Films with (010) faces: calculated electron affinity and band gap

Below are calculated values of the electron affinity and band gap for 8 films with (010) faces, obtained with r2SCAN in GPAW. Each structure was first relaxed with PBEsol, and these calculations started from the result.

| crystal | crystal structure | film | electron affinity (eV) | band gap (eV) |
|---|---|---|---|---|
| Ga4InAs2P3(010) | Cm | 5.9 Å | 4.84 | 0.57 |
| NaInI2(010) | – | 12 Å, Na at the surface | 2.46 | 1.62 |
| AlGa2As3(010) | Imm2 | 18.1 Å | 4.20 | 1.18 |
| Ga3AsP2(010) | Cm | 17.5 Å | 4.14 | 1.27 |
| Al2GaP3(010) | Imm2 | 17.4 Å | 4.36 | 1.46 |
| Si3Ge(010) | Imm2 | 19.2 Å, H-capped | 3.79 | 0.72 |
| GeSnO4(010) | Cmmm | 16.4 Å | 6.31 | 1.31 |
| Ga5SbAs4(010) | Imm2 | 10.2 Å | 4.22 | 0.61 |

Within this table, the band gap and the electron affinity show no clear relation to each other. At one end of the range sits NaInI2(010), whose band gap is 1.62 eV, and at the other end sits Ga4InAs2P3(010), with 0.57 eV. Averaged over the 4 crystals that contain arsenic, the band gap is 0.91 eV, whereas the remaining crystals average 1.28 eV.